Computed volume per atom and density in crystals that contain antimony

The table below lists the volume per atom and density of 17 crystals that contain antimony, all calculated with SevenNet-0+D3(BJ) in SevenNet.

```
crystal            volume per atom (Å³)  density (g/cm³)
TaBi2SbO8 (Cm)                     13.7             8.60
BiSbTe3 (C2/m)                     32.5             7.30
In2BiSbTe6 (R3m)                   31.2             7.05
TaIn2SbO8 (Cm)                     13.0             7.02
In2Sb2Te5Se (R3m)                  29.8             6.62
In2Sb2Te3Se3 (Cm)                  28.3             6.42
TaZnSbO6 (F-43m)                   13.4             6.40
Sb2As2Te3Se3 (Cm)                  26.7             6.30
Bi3SbS6 (R3m)                      25.0             6.25
GaIn4Sb3As2 (Cm)                   30.9             5.61
GaIn6Sb7 (R3)                      34.1             5.60
AlGaIn2Sb4 (R3m)                   32.0             5.28
AlGa3Sb4 (P-43m)                   28.9             5.19
SbPO4 (P2_1/m)                     13.5             4.45
Al3SbAs2 (P3m1)                    24.7             3.94
SbI3Cl2F6 (P-1)                    24.9             3.82
KNa4LiSb2 (R-3m)                   28.6             2.77
```

Knowing the density of a crystal in this set says little about its volume per atom. The density of a crystal is the mean atomic mass divided by the volume per atom. With the mass in u and the volume in Å³, multiplying by 1.6605 gives the density in g/cm³. Consider TaZnSbO6 and Sb2As2Te3Se3: their densities nearly coincide (6.40 g/cm³ and 6.30 g/cm³), whereas the volume per atom is 13.4 Å³ for the former and 26.7 Å³ for the latter.

These results do not establish that each crystal can actually be made. Some of the structures considered exist only on paper.